This table contains 18 crystals that contain tin. Their refractive index and transverse speed of sound were not taken from experiment but calculated with PBE in VASP.

| crystal | structure | long-wavelength refractive index | transverse speed of sound (km/s) |
|---|---|---|---|
| Si5SnC6 | P31m | 2.763 | 6.3 |
| Si2GeSnO8 | P2/m | 2.017 | 5.0 |
| Hf2SiSnO8 | Cmm2 | 2.119 | 3.8 |
| Ba2TiSnO6 | Fm-3m | 2.310 | 3.8 |
| Ba4TiSn3O12 | Im-3m | 2.262 | 3.7 |
| BaSrTiSnO6 | Pmm2 | 2.217 | 3.7 |
| HfSnO4 | Cmmm | 2.128 | 3.5 |
| SiSnN2O | Cc | 2.019 | 3.5 |
| MgZnSiSnO6 | R3 | 1.984 | 3.4 |
| Sc2SnPbO6 | R-3 | 2.217 | 3.1 |
| HfGe2SnO8 | C222 | 2.057 | 3.1 |
| Ti2SnPbO6 | R-3 | 2.487 | 2.5 |
| SnCO4 | Cc | 1.858 | 2.4 |
| CdMoSnO6 | P312 | 2.417 | 2.4 |
| Na2Sn2O3 | R-3m | 2.313 | 2.3 |
| SnSiO4 | P2 | 1.716 | 2.2 |
| TaSn2BiO6 | R-3 | 2.766 | 2.1 |
| ZnSnCl6 | R-3 | 2.073 | 2.0 |

From these values, no systematic dependence of the transverse speed of sound on the refractive index can be identified.